For 10 crystals that contain niobium, the formation energy and volume per atom were calculated with AM05, using VASP 6.6.1, and are given below. Some of these crystals exist only on paper, and calculations of this kind could not show whether all of them can be made.

```
crystal           structure  formation energy (eV/atom)  volume per atom (Å³)
TaNbMo2P4              P3m1                      −0.896                14.704
TiNbPC               P4/mmm                      −0.587                12.867
NbCo6Si2Ge4           P-6m2                      −0.464                12.139
NbNiSi         half-Heusler                      −0.412                14.772
NbWMo2Si4Ge4             P1                      −0.400                14.286
HfTa2NbGa2Co6          P3m1                      −0.369                12.926
TaNbGaCo3             P-6m2                      −0.329                12.726
NbMo3                  Cmmm                      −0.061                15.745
Nb3W5                   R32                       0.080                16.523
NbSiC2               P6_3mc                       0.156                12.133
```

No clear relation between the volume per atom and the formation energy was seen in this table.